## Carbon vacancies in crystals that contain nitrogen: maximum shift of a host atom and density of states near the Fermi level

The table lists the maximum shift of a host atom and density of states near the Fermi level of 16 carbon vacancies in crystals that contain nitrogen. All values were calculated with PBEsol in VASP 6.6.1.

| crystal | crystal structure | defect | max. shift of a host atom (Å) | DOS within 0.4 eV of the Fermi level (states/eV per atom) |
|---|---|---|---|---|
| Hf2CN | R-3m | C vacancy, cell of 27 atoms | 0.09 | 0.25 |
| Zr2CN | R-3m | C vacancy, cell of 27 atoms | 0.09 | 0.27 |
| Zr2Hf2CN3 | R-3m | C vacancy, cell of 31 atoms | 0.06 | 0.29 |
| Hf2Ti4C3N3 | Cm | C vacancy (next to 1 Hf and 5 Ti), cell of 35 atoms | 0.14 | 0.29 |
| Zr3CN2 | P-3m1 | C vacancy, cell of 23 atoms | 0.07 | 0.30 |
| Hf2Ti2CN3 | R-3m | C vacancy, cell of 31 atoms | 0.12 | 0.32 |
| Hf2NbCN2 | P3m1 | C vacancy, cell of 23 atoms | 0.08 | 0.32 |
| Ti2CN | P-3m1 | C vacancy (site 2 of 2), cell of 47 atoms | 0.07 | 0.33 |
| TaNb2CN2 | P-6m2 | C vacancy, +1.5% biaxial strain in the (0001) plane, cell of 23 atoms | 0.03 | 0.34 |
| TiTaCN | R3m | C vacancy, cell of 27 atoms | 0.15 | 0.37 |
| Ti3CN2 | I4/mmm | C vacancy, cell of 29 atoms | 0.14 | 0.38 |
| TiNbCN | I-4m2 | C vacancy (next to 2 Nb and 4 Ti), cell of 31 atoms | 0.09 | 0.40 |
| TaMoCN | P-6m2 | C vacancy, cell of 31 atoms | 0.12 | 0.42 |
| Nb6C5N | P-31m | C vacancy (site 1 of 3), cell of 35 atoms | 0.11 | 0.43 |
| Ta4CN | P-3m1 | C vacancy, cell of 23 atoms | 0.02 | 0.47 |
| Zr4CN | Cmmm | C vacancy, cell of 23 atoms | 0.05 | 0.68 |

Knowing the maximum shift of a host atom of a crystal here says little about its density of states near the Fermi level.